The table lists the densities of states near the Fermi level of 8 crystals of space group P4/mmm that contain oxygen, calculated with revTPSS in VASP 6.6.1. The calculations used structures that had previously been relaxed with PBEsol. The mean atomic mass in the table is not a result of the calculations. It follows directly from the chemical formula.

| crystal | DOS within 0.2 eV of the Fermi level (states/eV per atom) | mean atomic mass (u) |
|---|---|---|
| TaPb2BiO6 | 0.19 | 90.03 |
| NbPb2BiO6 | 0.20 | 81.23 |
| VPb2BiO6 | 0.07 | 77.03 |
| NbPb2SbO6 | 0.21 | 72.51 |
| Ba2TiNbO6 | 0.22 | 51.14 |
| La2AlRuO6 | 0.36 | 50.19 |
| SrAl2PbO6 | 0.53 | 44.48 |
| CdCoO3 | 0.48 | 43.87 |

SrAl2PbO6 shows the highest density of states near the Fermi level, 0.53 states/eV per atom. At the other end, VPb2BiO6 has the lowest density of states near the Fermi level, 0.07 states/eV per atom. A higher density of states near the Fermi level generally goes with a lower mean atomic mass, although not in every case. The tendency does not hold for TaPb2BiO6 and VPb2BiO6. Although TaPb2BiO6 has a higher density of states near the Fermi level, 0.19 states/eV per atom compared with 0.07 states/eV per atom, its mean atomic mass of 90.03 u is higher than the 77.03 u of VPb2BiO6. Moving one element down its group gives the series VPb2BiO6 0.07 states/eV per atom, NbPb2BiO6 0.20 states/eV per atom, TaPb2BiO6 0.19 states/eV per atom, and the density of states near the Fermi level shows no steady trend.